This entry collects 18 crystals that contain palladium. For each one I list the Young's modulus, density and volume per atom, calculated in SevenNet 0.13.0 at the SevenNet-0 level.

| crystal | structure | Young's modulus (GPa) | density (g/cm³) | volume per atom (Å³) |
|---|---|---|---|---|
| KInPd | half-Heusler | 28.86 | 5.1 | 28.0 |
| Co2PdSi6 | I4/mmm | 43.35 | 5.2 | 14.0 |
| Cs2NiPd2Se4 | Fmmm | 16.04 | 5.3 | 29.5 |
| NiPdRu2Si4 | Pm | 145.34 | 7.3 | 13.6 |
| PdRuSn8 | I-4c2 | 29.77 | 8.0 | 24.1 |
| CoPd3Si2Ge2 | Pm | 57.29 | 8.0 | 15.0 |
| Ni3PdGe4 | Pm | 77.64 | 8.3 | 14.4 |
| NiPdB | Pmn2_1 | 58.74 | 8.6 | 11.3 |
| FeCo2Pd | P4mm | 136.29 | 9.4 | 12.3 |
| Fe2Co3Pd3 | R-3m | 93.14 | 9.7 | 13.0 |
| LiPd2Bi | Pm-3m | 30.14 | 10.1 | 17.6 |
| NiPd2Sn | Pmmn | 74.07 | 10.5 | 15.5 |
| MnCo9PdPt | P3m1 | 137.01 | 10.5 | 11.7 |
| FeCoPd4 | Cm | 98.65 | 10.6 | 14.2 |
| FeCoAuPd | Pmmm | 120.48 | 12.2 | 14.2 |
| Fe2PdPt | I4/mmm | 155.63 | 12.4 | 13.8 |
| Co4PdPt2Ir | P2/c | 181.26 | 14.3 | 13.4 |
| MgPd2Pt5 | I4/mmm | 121.01 | 16.1 | 15.7 |

The Young's modulus of Co4PdPt2Ir, 181.26 GPa, is the highest Young's modulus here, while that of Cs2NiPd2Se4, 16.04 GPa, is the lowest Young's modulus. I see a tendency for the Young's modulus to be higher where the density is higher. One exception is NiPd2Sn: its density is higher than that of NiPdRu2Si4 (10.5 g/cm³ against 7.3 g/cm³), yet its Young's modulus is lower (74.07 GPa against 145.34 GPa). Averaged over the 4 crystals that contain platinum, the Young's modulus is 148.73 GPa. For the rest it is 72.13 GPa.